Below are the density and formation energy of 7 crystals of space group R3m. All values were calculated with PBE using VASP.

```
crystal    density (g/cm³)  formation energy (eV/atom)
GaInP2                 4.3                     −0.2925
AlCuO2                 4.4                     −1.6494
GaInAs2                5.2                     −0.2660
GaInSb2                5.3                     −0.1209
Ti5V2C2N5              5.4                     −1.3253
In5BiSb4               5.7                     −0.0906
ZnSnBiSb               7.6                      0.1126
```

As a rough rule here, the higher the density, the higher the formation energy. Ti5V2C2N5 and GaInAs2 go against this. The density of Ti5V2C2N5 is higher (5.4 g/cm³ versus 5.2 g/cm³), but its formation energy, −1.3253 eV/atom, is lower than the −0.2660 eV/atom of GaInAs2. ZnSnBiSb comes out on top for density with 7.6 g/cm³, while GaInP2 sits at the bottom with 4.3 g/cm³. The mean density is 6.2 g/cm³ among the 3 crystals that contain antimony and 4.8 g/cm³ among those that don't. The density grows steadily along GaInP2 4.3 g/cm³, GaInAs2 5.2 g/cm³, GaInSb2 5.3 g/cm³, where only one element moves down its group.